Crystals that contain sulfur and their formation energy, volume per atom and band gap

The table below lists formation energy, volume per atom and band gap for 8 crystals that contain sulfur. All values are calculated, using PBEsol in the unnamed code.

```json
[
  {"crystal": "Sn2SeS3 (C2)", "formation energy (eV/atom)": -0.310, "volume per atom (Å³)": 28.399, "band gap (eV)": 1.5},
  {"crystal": "SnSeS (Imma)", "formation energy (eV/atom)": -0.392, "volume per atom (Å³)": 24.777, "band gap (eV)": 0.3},
  {"crystal": "ZnIn3Se3S (Pm-3m)", "formation energy (eV/atom)": -0.427, "volume per atom (Å³)": 22.237, "band gap (eV)": 0.0},
  {"crystal": "Sn4SeS7 (R3m)", "formation energy (eV/atom)": -0.430, "volume per atom (Å³)": 23.557, "band gap (eV)": 0.8},
  {"crystal": "Nb2CS (Imm2)", "formation energy (eV/atom)": -0.777, "volume per atom (Å³)": 13.186, "band gap (eV)": 0.0},
  {"crystal": "SrSnS3 (P6_3/mmc)", "formation energy (eV/atom)": -0.950, "volume per atom (Å³)": 24.252, "band gap (eV)": 0.0},
  {"crystal": "LiHf4CuS8 (F-43m)", "formation energy (eV/atom)": -1.482, "volume per atom (Å³)": 19.493, "band gap (eV)": 0.0},
  {"crystal": "Pa4S7O (P-43m)", "formation energy (eV/atom)": -1.778, "volume per atom (Å³)": 20.762, "band gap (eV)": 0.0}
]
```

Nb2CS has the smallest volume per atom here, 13.186 Å³. At the other end is Sn2SeS3, with 28.399 Å³. There is a rough trend. A larger band gap mostly comes with a larger volume per atom. It doesn't hold for every pair. Sn4SeS7 has a band gap of 0.8 eV and SnSeS one of 0.3 eV. Still, the volume per atom of Sn4SeS7 (23.557 Å³) is smaller than that of SnSeS (24.777 Å³). With PBEsol, band gaps usually come out smaller than the measured values.